### Crystals of space group P6_3/mmc that contain antimony, calculated density, formation energy and mean nearest-neighbour distance

Below are density, formation energy and mean nearest-neighbour distance of 9 crystals of space group P6_3/mmc that contain antimony. All values were calculated in VASP 6.6.1 with PBEsol.

```
crystal  density (g/cm³)  formation energy (eV/atom)  mean nearest-neighbour distance (Å)
PtSb                10.8                     −0.1494                               2.6189
PdSb                 7.9                     −0.1381                               2.6259
NiSb                 7.3                      0.0549                               2.4817
NaHgSb               6.7                     −0.2280                               3.0044
CaCuSb               5.5                     −0.6826                               2.7793
BaLiSb               4.8                     −0.9682                               3.0776
Li2CuSb              4.7                     −0.4145                               2.6307
Rb3Sb                3.3                     −0.3694                               3.6627
Na3Sb                2.7                     −0.4234                               3.1044
```

The mean nearest-neighbour distance ranges from 2.4817 Å for NiSb to 3.6627 Å for Rb3Sb. Where the density is higher, the mean nearest-neighbour distance is mostly smaller. Compared with Li2CuSb, NaHgSb has the higher density (6.7 g/cm³ against 4.7 g/cm³), yet its mean nearest-neighbour distance of 3.0044 Å is larger than the 2.6307 Å of Li2CuSb. With only one element changing down its group, the mean nearest-neighbour distance goes up and down: NiSb 2.4817 Å, PdSb 2.6259 Å, PtSb 2.6189 Å.